## Formation energy and longitudinal speed of sound of crystals that contain lead

For 13 crystals that contain lead the table gives formation energy and longitudinal speed of sound, each value calculated at the PET-OMAD-S level with UPET.

```
crystal               formation energy (eV/atom)  longitudinal speed of sound (km/s)
Cd2Pb3Te5 (C2/m)                           −0.33                                 2.9
SnPb3Te4 (Pm-3m)                           −0.35                                 3.0
Pb2SeS (C2/m)                              −0.54                                 3.2
SiSn2Pb (R3m)                               0.22                                 3.3
YAuPb (half-Heusler)                       −0.73                                 3.3
CdPbSe2 (P4/mmm)                           −0.45                                 3.4
SiPb2C (P-4m2)                              1.10                                 3.5
SiGe2Pb (Cm)                                0.20                                 3.8
In3Ru2Pb (Fmmm)                             0.07                                 4.2
Sr3PbS4 (Pm-3m)                            −1.80                                 4.4
Mg2SnPbS4 (Cmmm)                           −0.87                                 4.6
Si5Pb (P2/m)                                0.19                                 5.3
Si9Pb (Imm2)                                0.12                                 6.1
```

If you run down the column, SiPb2C has the highest formation energy at 1.10 eV/atom, and Sr3PbS4 has the lowest at −1.80 eV/atom. Knowing the longitudinal speed of sound of a crystal here doesn't tell you much about its formation energy, since the two aren't related in any obvious way. The 3 crystals that contain sulfur have a mean formation energy of −1.07 eV/atom, while the others average 0.00 eV/atom.